Table of ionisation energy, band gap and electron affinity for films with (100) faces that contain arsenic

For 7 films with (100) faces that contain arsenic, the ionisation energy, band gap and electron affinity were calculated with PBE+D3(BJ), using VASP, and are collected in the table below. The structures used here come from an earlier relaxation with PBE.

\begin{tabular}{lrrrrr}
\hline
crystal & crystal structure & film & ionisation energy (eV) & band gap (eV) & electron affinity (eV) \\
\hline
Al3Ga2As3P2(100) & Imm2 & 6.0 Å & 5.4 & 0.41 & 4.94 \\
Al2GaAs3(100) & Imm2 & 8.1 Å & 5.2 & 1.15 & 4.09 \\
In5AsP4(100) & Imm2 & 8.5 Å & 5.2 & 1.12 & 4.03 \\
In3AsP2(100) & I-4m2 & 8.5 Å & 5.1 & 1.02 & 4.05 \\
AlGa2SbAs2(100) & I-4m2 & 4.2 Å & 5.0 & 1.02 & 3.93 \\
Ga4InAs5(100) & Imm2 & 8.3 Å & 4.9 & 1.04 & 3.91 \\
Ga3Sb2As(100) & Imm2 & 8.6 Å & 4.7 & 0.69 & 3.97 \\
\hline
\end{tabular}

The electron affinity does not rise or fall with the band gap in any consistent manner here. A mean band gap of 1.06 eV is found for the 3 crystals that contain indium, against 0.82 eV for the remaining ones. The largest band gap belongs to Al2GaAs3(100), at 1.15 eV. The smallest band gap belongs to Al3Ga2As3P2(100), at 0.41 eV.